### A comparison of films with (11-20) faces that contain antimony by electron affinity, ionisation energy and band gap

This table contains 12 films with (11-20) faces that contain antimony together with their electron affinity, ionisation energy and band gap. None of the values were taken from elsewhere, since I calculated all of them with LDA in CP2K. Before these calculations, I had relaxed the crystal structures with PBEsol.

| crystal | crystal structure | film | electron affinity (eV) | ionisation energy (eV) | band gap (eV) |
|---|---|---|---|---|---|
| AlIn4Sb2P3(11-20) | R3m | 4.3 Å | 3.84 | 5.40 | 1.56 |
| AlGa2SbAs2(11-20) | P3m1 | 8.3 Å | 4.17 | 4.99 | 0.82 |
| InAlSb2(11-20) | P3m1 | 6.7 Å | 4.63 | 5.10 | 0.47 |
| In5SbAs4(11-20) | R3m | 8.7 Å | 4.18 | 4.92 | 0.75 |
| Mg4AlSb(11-20) | R-3m | 4.7 Å | 3.55 | 3.94 | 0.39 |
| GaInSb2(11-20) | P3m1 | 8.9 Å | 4.00 | 4.91 | 0.90 |
| AlInSbAs(11-20) | R3m | 3.9 Å | 4.09 | 5.04 | 0.95 |
| AlBSbN(11-20) | R3m | 6.8 Å | 4.19 | 4.53 | 0.33 |
| Ca2SbCl(11-20) | P3m1 | 9.2 Å | 3.05 | 4.22 | 1.17 |
| AlInSbN(11-20) | P3m1 | 3.9 Å | 3.83 | 5.29 | 1.46 |
| PbSbAsO6(11-20) | P312 | 7.7 Å | 5.10 | 7.45 | 2.35 |
| AlIn2Sb2As(11-20) | P3m1 | 11.1 Å | 4.23 | 4.91 | 0.68 |

There is a rough trend in the table. The crystals with a higher ionisation energy usually also have a larger band gap. An example that breaks the pattern is InAlSb2(11-20) compared with Ca2SbCl(11-20). Its ionisation energy (5.10 eV) is higher than that of Ca2SbCl(11-20) (4.22 eV), and still its band gap (0.47 eV) is smaller than the 1.17 eV of Ca2SbCl(11-20).